Table of minimum direct gap, density and lattice parameter c for crystals of space group C2

Calculations with optB88-vdW in CP2K 2026.2 supplied the minimum direct gap, density and lattice parameter c of the 6 crystals of space group C2 shown in the table.

```
crystal     minimum direct gap (eV)  density (g/cm³)  c (Å)
Al2Au2SeS3                      1.6             5.92   5.77
Al2Cu2SeS3                      1.4             3.77   5.43
SiO2                            6.3             1.95   4.92
Li2Al2SeS3                      3.5             2.44   5.68
Al2Ag2SeS3                      1.7             4.11   5.91
Si2SnO6                         3.5             3.65   5.65
```

Where the density is higher, the minimum direct gap is usually smaller. One departure from the trend concerns Al2Au2SeS3 and Al2Cu2SeS3. The density is 5.92 g/cm³ for Al2Au2SeS3 and 3.77 g/cm³ for Al2Cu2SeS3, while the minimum direct gap is 1.6 eV and 1.4 eV respectively, so the minimum direct gap of Al2Au2SeS3 is larger.